For 7 crystals that contain scandium, volume per atom, net spin moment per atom and density were calculated with PBE, using the unnamed code.

| crystal | structure | volume per atom (Å³) | net moment per atom (μB) | density (g/cm³) |
|---|---|---|---|---|
| ScHf2V | Pmm2 | 20.69 | 0.24 | 9.087 |
| Gd4LuSc3O12 | P-1 | 13.09 | 1.40 | 7.175 |
| GdScO3 | Pnma | 12.75 | 1.40 | 6.517 |
| GdSc2InO6 | P-3m1 | 12.43 | 0.70 | 6.119 |
| ScFeGe | P-62m | 16.00 | 0.59 | 6.002 |
| ScZr2V | Pmm2 | 21.18 | 0.26 | 5.457 |
| Sc2Mn2N3Cl3 | P-6m2 | 16.18 | 0.67 | 3.572 |

The volume per atom and the net spin moment per atom tend to move in opposite directions: a larger volume per atom mostly comes with a smaller net spin moment per atom. Compare Gd4LuSc3O12 and GdSc2InO6: the volume per atom is larger for Gd4LuSc3O12 (13.09 Å³, against 12.43 Å³), but the net spin moment per atom is larger (1.40 μB, against 0.70 μB).